### Point defects in crystals that contain tellurium: change in volume per atom, distance to the site's neighbours and maximum gap near the Fermi level

The table below lists the change in volume per atom, distance to the site's neighbours and maximum gap near the Fermi level of 10 point defects in crystals that contain tellurium, all calculated with r2SCAN in VASP 6.6.1.

\begin{tabular}{lrrrrr}
\hline
crystal & crystal structure & defect & change in volume (\%) & mean distance to neighbours (Å) & max. gap near the Fermi level (eV) \\
\hline
Mg3TeSeS & Imm2 & Br-doped, cell of 30 atoms & 2.540 & 2.8056 & 2.410 \\
Mg3Te2Se & C2/m & 25\% Cl & 1.474 & 2.9998 & 1.089 \\
AlCuTeS & I2\_12\_12\_1 & Cd-doped, cell of 32 atoms & 1.332 & 2.6519 & 1.069 \\
AlAgTe2 & I-42d & 25\% Hg & 3.095 & 2.9803 & 0.860 \\
Cd5Te4S & R3m & Se-doped, cell of 30 atoms & -1.320 & 2.6713 & 0.713 \\
Cd2TeSe & P3m1 & Cl-doped, cell of 36 atoms & 1.368 & 2.8928 & 0.631 \\
Cu2HgSiTe4 & I-42m & B-doped, cell of 32 atoms & -2.522 & 2.3181 & 0.319 \\
MgHgTeSe & R3m & In-doped, cell of 28 atoms & 1.097 & 2.6958 & 0.256 \\
Hf2Sn2TeS7 & Cm & Sc-doped, cell of 24 atoms & -0.235 & 2.5861 & 0.219 \\
Cd2HgTe2S & P3m1 & I-doped, cell of 24 atoms & 1.876 & 3.1089 & 0.214 \\
\hline
\end{tabular}

There is a tendency for the change in volume per atom and the distance to the site's neighbours to rise together: crystals with a larger change in volume per atom usually have a larger distance to the site's neighbours. Br-doped Mg3TeSeS and Mg3Te2Se with 25% Cl go against this. Although Br-doped Mg3TeSeS has the larger change in volume per atom of the two (2.540 % and 1.474 %), its distance to the site's neighbours of 2.8056 Å is smaller than the 2.9998 Å of Mg3Te2Se with 25% Cl. Of all the crystals in the table, AlAgTe2 with 25% Hg has the largest change in volume per atom, 3.095 %, and B-doped Cu2HgSiTe4 the smallest, -2.522 %.